The table below lists the mean nearest-neighbour distance and density of 15 crystals that contain nitrogen, as calculated with r2SCAN in VASP. The mean atomic mass is obtained from the formula, not from the computational results.

```
crystal     structure  mean atomic mass (u)  mean nearest-neighbour distance (Å)  density (g/cm³)
La2AsN         P4/nmm                 91.69                               2.5665              6.1
WMo3N2          P-4m2                 83.28                               2.0964             11.5
AlGa3Sb3N        Pmm2                 76.93                               2.4166              5.5
Ta2VN3            P-6                 75.81                               2.0527             11.7
Hf3TiNb2N6      P-3m1                 71.10                               2.2080             10.8
TiWN2            Imm2                 64.93                               2.1349             10.9
NbAgN2           R-3m                 57.20                               2.2297              7.5
Ga6AsP2N3        P3m1                 49.77                               2.0879              5.2
Nb4N5            I4/m                 49.07                               2.1093              7.2
Zn2InPN4          I-4                 41.57                               1.8161              6.0
ZrTi2CN2       I4/mmm                 37.83                               2.1183              5.8
ZnPCN            Fdd2                 30.59                               1.5270              2.8
Ti5Al3N8         C2/m                 27.02                               2.0469              4.9
TiAlN2         P4/mmm                 25.72                               2.0709              4.7
Si3Ge2CN8          Pm                 25.26                               1.6667              4.1
```

- Of all the entries, La2AsN shows the largest mean nearest-neighbour distance (2.5665 Å) and ZnPCN the smallest (1.5270 Å).
- A larger mean nearest-neighbour distance is usually accompanied by a higher mean atomic mass in this table.
- An exception is NbAgN2 compared with WMo3N2. Its mean nearest-neighbour distance is larger: 2.2297 Å versus 2.0964 Å. Its mean atomic mass is lower: 57.20 u versus 83.28 u.